## Elastic constant C13, elastic constant C44 and maximum zone-centre phonon frequency without LO shift of crystals of space group P3m1

Calculated elastic constant C13, elastic constant C44 and maximum zone-centre phonon frequency without LO shift of 12 crystals of space group P3m1 (PBEsol, CP2K).

```
crystal,C13 (GPa),C44 (GPa),"max. phonon at Γ, no LO shift (cm⁻¹)"
RuWN2,259.40,57.5,734.9
TiSiC2,133.50,70.8,718.5
MoSiC2,128.79,76.7,776.6
LuYO3,107.47,88.5,522.0
ScInO3,99.44,73.0,556.5
AlAgTe2,40.04,10.0,283.0
Zn4TeSeS2,38.80,22.8,327.0
Si5Sn,37.54,42.9,482.7
Hg4Se3S,36.52,11.5,246.8
Hg4TeSe2S,35.02,11.0,240.7
AlInSbP,31.00,21.3,334.3
SiPb3,28.30,6.3,256.1
```

Elastic constant C44 and maximum zone-centre phonon frequency without LO shift tend to rise together. Compared with RuWN2, LuYO3 has the higher elastic constant C44 (88.5 GPa against 57.5 GPa), yet its maximum zone-centre phonon frequency without LO shift of 522.0 cm⁻¹ is lower than the 734.9 cm⁻¹ of RuWN2. Hg4Se3S and AlAgTe2 also depart from the tendency: the elastic constant C44 of Hg4Se3S is higher (11.5 GPa against 10.0 GPa), but its maximum zone-centre phonon frequency without LO shift is lower (246.8 cm⁻¹ against 283.0 cm⁻¹). Of all entries, MoSiC2 has the highest maximum zone-centre phonon frequency without LO shift and Hg4TeSe2S the lowest maximum zone-centre phonon frequency without LO shift, at 776.6 cm⁻¹ and 240.7 cm⁻¹. Mean maximum zone-centre phonon frequency without LO shift: 271.5 cm⁻¹ for the 3 crystals that contain selenium, 518.3 cm⁻¹ for the rest.

These calculations do not show whether all of these crystals can be made. Some exist only on paper.